# Band gaps across a set of crystals with the zinc-blende structure

Calculated values of band gaps for 8 crystals with the zinc-blende structure are collected in the table. The calculations used PBEsol in FLEUR. The crystal structures were relaxed beforehand with another method, r2SCAN. Only the formula is needed for the mean atomic mass, so this column is not a calculated result.

\begin{tabular}{lrr}
\hline
crystal & mean atomic mass (u) & band gap (eV) \\
\hline
LiF & 13 & 7.774 \\
BN & 12 & 4.284 \\
AlN & 20 & 3.190 \\
GaN & 42 & 1.683 \\
InP & 73 & 0.498 \\
InAs & 95 & 0.000 \\
NaSb & 72 & 0.000 \\
InN & 64 & 0.000 \\
\hline
\end{tabular}

Crystals with a larger band gap mostly have a lower mean atomic mass, though not without exceptions. Compare InP with InN: InP has the larger band gap, 0.498 eV against 0.000 eV, and still its mean atomic mass (73 u) is higher than that of InN (64 u). Down the group, the band gap shows no steady trend: InN 0.000 eV, InP 0.498 eV, InAs 0.000 eV. Taking the 3 crystals that contain indium as one group, their mean band gap is 0.166 eV, against 3.386 eV for the rest.